### Effective hole mass and minimum direct gap for crystals that contain tin

I calculated the effective hole mass and minimum direct gap of 8 crystals that contain tin with PBE+U, using SIESTA, and put the results in the table below. The structures were relaxed beforehand with PBEsol, not with the method used for these values. I didn't compute the mean atomic mass. It is simply worked out from the formula.

```
crystal     structure  hole mass (mₑ)  minimum direct gap (eV)  mean atomic mass (u)
Mg4TiSnO8       F-43m           1.034                     3.05                 27.98
TiSiSn2O8        P3m1           2.789                     2.90                 36.78
BaTi2SnO6        Amm2           1.298                     2.33                 44.78
TiSnPb2O6      P4/mmm           0.486                     2.17                 67.70
Ba3Al2SnO8         Cm           2.023                     2.15                 50.90
HfGeSn2O8          Pm           2.485                     2.01                 51.38
ZrTiSn2O6      P4/mmm           0.354                     1.60                 47.25
Ti2SnPbO6      P4/mmm           0.401                     1.60                 51.76
```

Crystals with a higher mean atomic mass mostly have a smaller minimum direct gap, though not in every case. It doesn't hold for every pair. For TiSnPb2O6 I get a mean atomic mass of 67.70 u and a minimum direct gap of 2.17 eV, for ZrTiSn2O6 a mean atomic mass of 47.25 u and a minimum direct gap of 1.60 eV, so TiSnPb2O6 has the higher mean atomic mass but its minimum direct gap is larger.